What you see in the table are the mean nearest-neighbour distance, formation energy and transverse speed of sound of 15 crystals of four elements, calculated with PET-OMat-S using UPET.

```
crystal,structure,mean nearest-neighbour distance (Å),formation energy (eV/atom),transverse speed of sound (km/s)
ZrHf2CN2,Imm2,2.27,-1.58,3.7
ScZrHf2N,Cmcm,2.39,-0.73,2.6
ScGaCu2Se4,I-4,2.46,-0.71,1.8
Al3Ga3In2N8,Pm,1.95,-0.67,4.2
Pd4Ir4Si7Ge,Pm,2.43,-0.61,2.7
Mn3Co3AsP2,P-6,2.30,-0.52,3.3
CoNi2IrSi8,P4mm,2.35,-0.42,2.8
CoIr2RuSi8,P2/m,2.38,-0.42,2.6
AlGaSbAs,Pmm2,2.56,-0.25,2.7
Fe2Ni4PtIr,Pmm2,2.52,-0.10,2.8
Mg2Fe3Co3C2,P4mm,2.04,-0.05,3.9
MnFe3Ni2Pd2,P4mm,2.57,-0.04,2.8
TiGa2InSb4,Pmm2,2.73,-0.02,1.4
Au3Pd2Pt2Rh,P2/m,2.79,0.00,1.6
Mn3Cd2Ni3C2,P4mm,2.09,0.01,2.8
```

The transverse speed of sound and the mean nearest-neighbour distance mostly pull in opposite directions here. Where the transverse speed of sound is higher, the mean nearest-neighbour distance is usually smaller. Not every pair fits. For MnFe3Ni2Pd2 the transverse speed of sound is 2.8 km/s and for ScZrHf2N it is 2.6 km/s, so MnFe3Ni2Pd2 is ahead there. Its mean nearest-neighbour distance, however, is larger: 2.57 Å for MnFe3Ni2Pd2, 2.39 Å for ScZrHf2N.

There is a further exception when you compare Fe2Ni4PtIr with CoIr2RuSi8. The transverse speed of sound of Fe2Ni4PtIr is higher (2.8 km/s versus 2.6 km/s). Its mean nearest-neighbour distance is nevertheless larger, 2.52 Å against 2.38 Å for CoIr2RuSi8. Group the crystals into those that contain nitrogen, 3 of them, and the others. The mean transverse speed of sound is 3.5 km/s for the first group and 2.6 km/s for the second.